We calculated the mean nearest-neighbour distance, band gap and density of 8 crystals of space group P4/mmm that contain oxygen. The method was PW91. The calculations ran in SIESTA. The mean atomic mass is not a result of the calculations. It follows from the formula.

| crystal | mean nearest-neighbour distance (Å) | band gap (eV) | mean atomic mass (u) | density (g/cm³) |
|---|---|---|---|---|
| Ba2HfPbO6 | 2.29 | 0.0 | 76 | 8.00 |
| Ba2HfReO6 | 2.22 | 0.0 | 74 | 8.70 |
| Sr2LaTaO6 | 2.27 | 0.0 | 59 | 5.95 |
| Sr2HfSnO6 | 2.23 | 2.0 | 57 | 6.67 |
| Sr2ZrSnO6 | 2.24 | 1.9 | 48 | 5.57 |
| Sr2TiSnO6 | 2.15 | 1.9 | 44 | 5.52 |
| Sr2TiNbO6 | 2.15 | 0.0 | 41 | 5.33 |
| Ca2LiGaO4 | 2.07 | 0.0 | 28 | 3.70 |

The mean nearest-neighbour distance ranges from 2.07 Å for Ca2LiGaO4 to 2.29 Å for Ba2HfPbO6. The mean atomic mass and the mean nearest-neighbour distance tend to rise together. There may be exceptions.

Not every pair follows the trend. For Ba2HfReO6, the mean atomic mass is 74 u and the mean nearest-neighbour distance is 2.22 Å. For Sr2ZrSnO6, they are 48 u and 2.24 Å. So Ba2HfReO6 has the higher mean atomic mass but the smaller mean nearest-neighbour distance. Look at Sr2TiSnO6 2.15 Å, Sr2ZrSnO6 2.24 Å, Sr2HfSnO6 2.23 Å. Going down the group, the mean nearest-neighbour distance neither rises nor falls throughout. PW91 usually gives band gaps that are smaller than measured values.